Values of density of states near the Fermi level and maximum atomic spin moment for 12 films that contain cobalt are given below. They were calculated with GPAW 26.7.0 with local orbitals at the PBEsol level.

```
crystal       crystal structure                    film  DOS within 0.2 eV of the Fermi level (states/eV per atom)  max. spin moment of an atom (μB)
VCo2Sn(110)             Heusler                   4.2 Å                                                        1.3                               0.1
Al2Co(11-20)          CdI2 type                   6.9 Å                                                        0.8                               1.1
InCo2Sb(100)               P2_1                   4.9 Å                                                        1.2                               1.3
CoCu4(100)                 C2/m                  11.0 Å                                                        0.8                               1.5
CoAg(111)                     –  8 Å, Ag at the surface                                                        0.5                               1.6
CoCu(100)                P4/nmm                   5.4 Å                                                        1.0                               1.8
Co2Ag(110)               I4/mmm                   3.8 Å                                                        1.2                               1.9
FeCoB2(010)              Pmc2_1                   7.8 Å                                                        0.8                               1.9
CoO(001)              rock salt                  10.4 Å                                                        1.6                               2.5
FeCo4(100)                 C2/m                   3.6 Å                                                        1.2                               2.6
FeCo(100)                  Cmmm                   6.9 Å                                                        1.1                               2.8
FeCoPt2(110)               Pmmm                   8.7 Å                                                        1.0                               3.0
```

FeCoPt2(110) and VCo2Sn(110) mark the two ends of the maximum atomic spin moment range. The value is 3.0 μB for FeCoPt2(110) and 0.1 μB for VCo2Sn(110). No clear link between the density of states near the Fermi level and the maximum atomic spin moment is seen here. The mean maximum atomic spin moment is 2.6 μB for crystals that contain iron, of which there are 4. For the rest it is 1.5 μB.